Defect formation energy, maximum shift of a host atom and outward shift of the neighbours of point defects in crystals that contain yttrium

For 8 point defects in crystals that contain yttrium, the defect formation energy, maximum shift of a host atom and outward shift of the neighbours were calculated with r2SCAN using VASP. The values are given below.

| crystal | crystal structure | defect | defect formation energy (eV) | max. shift of a host atom (Å) | mean outward shift of neighbours (Å) |
|---|---|---|---|---|---|
| Y3InP4 | Pm-3m | P vacancy (next to 2 In and 4 Y), cell of 31 atoms | 1.978 | 0.116 | 0.07 |
| YSc4GaN6 | P2/m | N vacancy (site 4 of 4), cell of 23 atoms | 4.368 | 0.185 | 0.07 |
| YSc2N3 | P2/m | Y-on-Sc antisite (site 1 of 3), cell of 24 atoms | 0.393 | 0.068 | 0.06 |
| Y3Au3Sb4 | I-43d | Au-on-Sb antisite, cell of 40 atoms | 1.261 | 0.102 | 0.06 |
| Y3C2I | P-3m1 | I vacancy, cell of 23 atoms | 3.244 | 0.016 | -0.01 |
| YGa3 | Cu3Au type | Ga vacancy, cell of 31 atoms | 0.247 | 0.051 | -0.03 |
| YSe | rock salt | Y vacancy, cell of 31 atoms | -3.584 | 0.035 | -0.03 |
| YTlS2 | R-3m | Y-on-Tl antisite, cell of 28 atoms | -0.094 | 0.212 | -0.20 |

Where a crystal has a larger outward shift of the neighbours than another, its defect formation energy is in most cases higher as well. An exception is found for the Y-on-Sc antisite in YSc2N3 and the I vacancy in Y3C2I: the Y-on-Sc antisite in YSc2N3 has the larger outward shift of the neighbours of the two (0.06 Å against -0.01 Å), yet its defect formation energy is lower (0.393 eV against 3.244 eV). The energies given are for neutral defects, where atoms are exchanged with the pure elements.